### Values of formation energy and density in crystals that contain palladium

The table lists the formation energy and density of 9 crystals that contain palladium, calculated with HSE06 in the unnamed plane-wave code.

| crystal | formation energy (eV/atom) | density (g/cm³) |
|---|---|---|
| PdSnCl6 (R-3) | −0.63 | 3.64 |
| SrPd4O8 (R-3m) | −0.61 | 5.44 |
| MgPd4O8 (R-3m) | −0.53 | 5.95 |
| NbPd (P4/nmm) | −0.39 | 10.10 |
| NiCu2Pd3Sn2 (Pmmm) | −0.38 | 10.35 |
| AgAuPdSn2 (P3m1) | −0.19 | 10.42 |
| Pd3C (R-3c) | 0.07 | 10.54 |
| TiNbPd14 (Cmmm) | −0.44 | 11.31 |
| InPd7 (Fm-3m) | −0.33 | 11.58 |

Across the table, density and formation energy largely rise together. The trend does not hold for TiNbPd14 compared with NiCu2Pd3Sn2. With a density of 11.31 g/cm³ against 10.35 g/cm³, TiNbPd14 still has the lower formation energy, −0.44 eV/atom against −0.38 eV/atom. The density ranges from 3.64 g/cm³ for PdSnCl6 to 11.58 g/cm³ for InPd7.